# Computed Debye temperature, mean nearest-neighbour distance and density for a set of crystals of the CsCl type

For 12 crystals of the CsCl type, the Debye temperature, mean nearest-neighbour distance and density were calculated with r2SCAN in VASP and are given in the table.

| crystal | elastic Debye temperature (K) | mean nearest-neighbour distance (Å) | density (g/cm³) |
|---|---|---|---|
| CsCl | 169.43 | 3.587 | 3.93 |
| CsBr | 141.98 | 3.746 | 4.37 |
| CsI | 117.82 | 3.996 | 4.39 |
| InI | 113.99 | 3.651 | 5.36 |
| TiCu | 375.05 | 2.655 | 6.42 |
| TiFe | 580.69 | 2.545 | 6.78 |
| CsAu | 104.42 | 3.707 | 6.98 |
| LaTe | 208.56 | 3.416 | 7.21 |
| SrHg | 158.69 | 3.437 | 7.66 |
| YRh | 266.55 | 2.961 | 7.97 |
| MgAu | 230.41 | 2.829 | 10.54 |
| TaNb | 259.70 | 2.861 | 12.62 |

The highest Debye temperature in the table belongs to TiFe (580.69 K), the lowest to CsAu (104.42 K). Crystals with a higher Debye temperature mostly have a smaller mean nearest-neighbour distance. CsBr goes against this: its Debye temperature is higher than that of InI (141.98 K against 113.99 K), yet its mean nearest-neighbour distance is larger (3.746 Å against 3.651 Å). The 4 crystals that contain caesium have a mean Debye temperature of 133.41 K, the others one of 274.20 K. Replacing one element by the next one down its group lowers the Debye temperature each time: CsCl 169.43 K, CsBr 141.98 K, CsI 117.82 K.